### Substitution energy, gap between filled and empty levels, distance to the site's neighbours and change in volume per atom computed for nitrogen-doped crystals that contain oxygen

This entry recorded the substitution energy, gap between filled and empty levels, distance to the site's neighbours and change in volume per atom of 11 nitrogen-doped crystals that contain oxygen. All values were calculated at the r2SCAN level with the unnamed plane-wave code.

| crystal | crystal structure | defect | substitution energy (eV) | gap between filled and empty levels (eV) | mean distance to neighbours (Å) | change in volume (%) |
|---|---|---|---|---|---|---|
| HfO2 | Pbca | N-doped, cell of 48 atoms | 5.6 | 1.2 | 2.21 | 0.3 |
| ZrHf3O8 | P2/m | N-doped, cell of 24 atoms | 5.4 | 1.2 | 2.16 | 0.9 |
| GeSnO4 | P2/c | N-doped, cell of 24 atoms | 4.4 | 2.2 | 2.04 | 1.1 |
| MgZn2O3 | Pmm2 | N-doped, cell of 48 atoms | 5.3 | 0.9 | 2.01 | 0.4 |
| Li3AsO4 | Pmn2_1 | N-doped, cell of 32 atoms | 5.2 | 1.5 | 1.97 | 1.0 |
| ZnSiO3 | Imm2 | N-doped, cell of 50 atoms | 4.4 | 1.6 | 1.96 | 0.4 |
| InCu7O4 | C2/m | N-doped, cell of 36 atoms | 2.5 | 0.0 | 1.82 | -1.5 |
| Cu2O | Pn-3m | N-doped, cell of 24 atoms | 2.6 | 0.0 | 1.80 | -0.5 |
| Ba2LaRuO6 | R-3 | N-doped, cell of 30 atoms | 4.2 | 0.4 | 1.67 | 0.5 |
| BaGeB2O6 | R-3 | N-doped, cell of 40 atoms | 4.8 | 2.2 | 1.43 | 0.6 |
| K3NbO8 | I-42m | N-doped, cell of 24 atoms | 2.7 | 2.0 | 1.37 | 1.2 |

No crystal in the table exceeded N-doped HfO2 in distance to the site's neighbours, which came to 2.21 Å, and none fell below N-doped K3NbO8, at 1.37 Å. A larger distance to the site's neighbours mostly went together with a higher substitution energy. Not every crystal followed this tendency. N-doped InCu7O4, with a distance to the site's neighbours of 1.82 Å, had a larger distance to the site's neighbours than N-doped BaGeB2O6 (1.43 Å), yet its substitution energy of 2.5 eV was lower than the 4.8 eV of N-doped BaGeB2O6. Another exception was found for N-doped GeSnO4 and N-doped Li3AsO4. Although N-doped GeSnO4 had the larger distance to the site's neighbours, at 2.04 Å compared with 1.97 Å for N-doped Li3AsO4, its substitution energy (4.4 eV) was lower than that of N-doped Li3AsO4 (5.2 eV). Defect energies were calculated for neutral defects, with atoms exchanged with the pure elements.